For 11 crystals that contain molybdenum, the maximum zone-centre phonon frequency without LO shift, elastic constant C13, elastic constant C12 and volume per atom were computed with PET-OMAD-S using UPET, and the results are collected in the following table.

| crystal | structure | max. phonon at Γ, no LO shift (cm⁻¹) | C13 (GPa) | C12 (GPa) | volume per atom (Å³) |
|---|---|---|---|---|---|
| Na2ZrMoO6 | R3 | 876 | 70.31 | 73.25 | 12.1 |
| ZrMoN2 | P-3m1 | 840 | 192.47 | 133.87 | 10.8 |
| TaVMo2C4 | R3m | 704 | 227.90 | 196.72 | 10.0 |
| TiMoC | P3m1 | 672 | 123.97 | 115.20 | 12.3 |
| NbMo3N4 | P-3m1 | 612 | 221.54 | 223.89 | 10.0 |
| HfMo2N3 | P-3m1 | 605 | 270.38 | 219.60 | 10.4 |
| Zr2Nb2MoN5 | R3m | 572 | 281.25 | 163.54 | 10.8 |
| HfMoSi | P3m1 | 424 | 144.15 | 88.69 | 17.4 |
| WMoSi2Ge2 | P4mm | 367 | 94.19 | 113.89 | 14.1 |
| Mo6SbTe8 | R-3 | 270 | 34.34 | 38.26 | 24.2 |
| ZrMoTe8 | P422 | 217 | 11.25 | 10.71 | 29.0 |

Of the crystals listed, NbMo3N4 has the highest elastic constant C12, 223.89 GPa, and ZrMoTe8 has the lowest elastic constant C12, 10.71 GPa. When the crystals are compared in pairs, the one with the larger volume per atom usually has the lower elastic constant C12.

A counterexample is WMoSi2Ge2, whose volume per atom (14.1 Å³) is larger than that of Na2ZrMoO6 (12.1 Å³) but whose elastic constant C12 (113.89 GPa) is higher than the value for Na2ZrMoO6 (73.25 GPa). Separating the 4 crystals that contain nitrogen from the others gives mean elastic constants C12 of 185.22 GPa and 90.96 GPa, respectively.